Density of states near the Fermi level, substitution energy and distance to the site's neighbours, tantalum-doped crystals

Below are density of states near the Fermi level, substitution energy and distance to the site's neighbours of 10 tantalum-doped crystals. All values were calculated with HSE06 in the unnamed code.

\begin{tabular}{lrrrrr}
\hline
crystal & crystal structure & defect & DOS within 0.4 eV of the Fermi level (states/eV per atom) & substitution energy (eV) & mean distance to neighbours (Å) \\
\hline
Ir & fcc & Ta-doped, cell of 27 atoms & 0.621 & -3.2 & 2.6845 \\
NbIr & P4/mmm & Ta-doped, cell of 32 atoms & 0.649 & -0.3 & 2.8192 \\
TiAl & P4/mmm & Ta-doped, cell of 32 atoms & 0.575 & 0.2 & 2.8354 \\
Nb3S4 & P6\_3/m & Ta-doped, cell of 28 atoms & 0.309 & 0.3 & 2.5996 \\
Sc2C & CdI2 type & Ta-doped, cell of 27 atoms & 0.571 & 0.3 & 2.1013 \\
Ti2Cu & I4/mmm & Ta-doped, cell of 27 atoms & 0.447 & 0.4 & 2.8202 \\
TiAg & P4/nmm & Ta-doped, cell of 32 atoms & 0.370 & 0.5 & 2.8879 \\
MoSi2 & I4/mmm & Ta-doped, cell of 27 atoms & 0.137 & 0.6 & 2.6238 \\
Au5Sn & R32 & Ta-doped, cell of 24 atoms & 0.280 & 0.7 & 2.9248 \\
ZrHfSbAs & P6\_3mc & Ta-doped, cell of 32 atoms & 0.231 & 2.1 & 2.7602 \\
\hline
\end{tabular}

A higher substitution energy generally goes with a lower density of states near the Fermi level here, though not in every case. Compare Ta-doped Ti2Cu and Ta-doped Nb3S4. Ta-doped Ti2Cu has a higher substitution energy (0.4 eV vs 0.3 eV), but its density of states near the Fermi level is higher: 0.447 states/eV per atom vs 0.309 states/eV per atom. The density of states near the Fermi level of Ta-doped NbIr, 0.649 states/eV per atom, is the highest in the table. That of Ta-doped MoSi2, 0.137 states/eV per atom, is the lowest. The defect energies are for neutral defects, with atoms exchanged with the pure elements.